Table of formation energy, mean nearest-neighbour distance and density for crystals of three elements

The values in this table are formation energy, mean nearest-neighbour distance and density for 13 crystals of three elements, calculated in CP2K 2026.2 at the LDA level.

| crystal | formation energy (eV/atom) | mean nearest-neighbour distance (Å) | density (g/cm³) |
|---|---|---|---|
| KSnP (P6_3mc) | -0.39 | 2.78 | 3.79 |
| MgNi2Sb (Heusler) | -0.15 | 2.62 | 7.88 |
| Sc2TeSe2 (I-4m2) | -1.35 | 2.61 | 4.59 |
| ZrSeS (P-3m1) | -1.58 | 2.59 | 5.02 |
| Ga5InTe6 (Cm) | -0.32 | 2.56 | 5.65 |
| CdHgS2 (P3m1) | -0.47 | 2.52 | 6.36 |
| Al2SbAs (R3m) | -0.31 | 2.50 | 4.11 |
| CdZnS2 (P-6m2) | -0.59 | 2.41 | 4.75 |
| Al4As3P (Pm) | -0.25 | 2.40 | 3.36 |
| Hg3NF3 (Pm-3m) | -0.68 | 2.37 | 10.49 |
| AlGaS3 (R32) | -0.97 | 2.36 | 3.73 |
| ZrTi2O (Cmmm) | -1.68 | 2.11 | 6.03 |
| AlB2P3 (Fmm2) | 0.16 | 1.90 | 2.16 |

At the top end of the mean nearest-neighbour distance column sits KSnP with 2.78 Å. At the bottom end sits AlB2P3 with 1.90 Å. I could not see any consistent connection between the mean nearest-neighbour distances and the densities in this set. Hg3NF3 and AlGaS3 have nearly the same mean nearest-neighbour distance (2.37 Å and 2.36 Å), but their densities differ clearly, at 10.49 g/cm³ and 3.73 g/cm³.